Minimum direct gaps of crystals of three elements

For 13 crystals of three elements, the minimum direct gaps given below were calculated with HSEsol using VASP. Structural relaxation preceded the calculations and was done with PBE. Mean atomic masses derive from the formulas, not from the calculations.

```
crystal,mean atomic mass (u),minimum direct gap (eV)
Zn3Se2S (P6_3mc),64,2.3
Rb3CuO2 (R-3c),59,2.9
Ca3SnO (Pm-3m),51,0.4
PbTiO3 (Amm2),61,3.7
CaMg7Si4 (P-43m),27,0.8
CdTiO3 (R-3),42,4.5
HfTiO4 (Pc),48,5.0
MgGeO3 (C2/c),29,4.3
ZrTi3O8 (P-4m2),30,3.6
La2Ti2O7 (Cmc2_1),44,4.7
TiGeO4 (P2_1/c),31,3.0
Al2CO (P-6m2),20,2.8
Pb6Se5S (C2/m),139,0.8
```

Across the table, mean atomic mass does not follow minimum direct gap in any evident way. The largest minimum direct gap, 5.0 eV, belongs to HfTiO4, the smallest, 0.4 eV, to Ca3SnO.